## Crystals of space group P-3m1 compared by density and volume per atom

This memo covers 11 crystals of space group P-3m1. Their density and volume per atom come from PBE calculations run in the unnamed plane-wave code and are given in the table that follows. The mean atomic mass is listed for reference only. It is taken from the formula and was not calculated.

| crystal | mean atomic mass (u) | density (g/cm³) | volume per atom (Å³) |
|---|---|---|---|
| Sr2V | 75 | 3.15 | 39.69 |
| AlAs4 | 65 | 4.56 | 23.80 |
| Ga3F2 | 49 | 5.05 | 16.24 |
| Ni2C3 | 31 | 5.54 | 9.19 |
| In7S | 104 | 5.89 | 29.45 |
| Sb3O2 | 79 | 6.60 | 19.98 |
| AlIn5N6 | 57 | 7.74 | 12.25 |
| Sn3Bi2O3 | 103 | 7.78 | 21.94 |
| Bi3Te2 | 176 | 8.10 | 36.16 |
| Hf3O2 | 113 | 10.34 | 18.22 |
| Hf3NbO2 | 110 | 11.76 | 15.54 |

Sorting by density and by mean atomic mass gives broadly similar orders, since crystals with a higher density tend to have a higher mean atomic mass. When Ni2C3 and Sr2V are compared, the tendency is reversed: Ni2C3 has the higher density, 5.54 g/cm³ against 3.15 g/cm³, yet its mean atomic mass is lower, 31 u against 75 u. The heavier atoms of Sr2V would by themselves raise its density relative to Ni2C3. This is outweighed by the room they take up: 39.69 Å³ per atom for Sr2V, 9.19 Å³ for Ni2C3. That is why Sr2V ends up less dense. The mean density is 9.12 g/cm³ among the 4 crystals that contain oxygen and 5.72 g/cm³ among those that do not. The density spans a range from 3.15 g/cm³ for Sr2V up to 11.76 g/cm³ for Hf3NbO2.